VASP 6.6.1 was used to compute the mean nearest-neighbour distance and band gap of 7 crystals of space group R3m with r2SCAN. The table collects the results.

| crystal | mean nearest-neighbour distance (Å) | band gap (eV) |
|---|---|---|
| Sn2Pb3Te4Se | 3.1713 | 0.507 |
| Be2Cd3Te5 | 2.6263 | 1.542 |
| Al2In2Sb3P | 2.6204 | 0.000 |
| TiNbPb2O6 | 2.1205 | 0.000 |
| HfSi4C5 | 1.9112 | 1.424 |
| MoSi7C8 | 1.8941 | 0.000 |
| LiHO | 1.2934 | 5.545 |

The mean nearest-neighbour distance and the band gap vary here without a clear connection.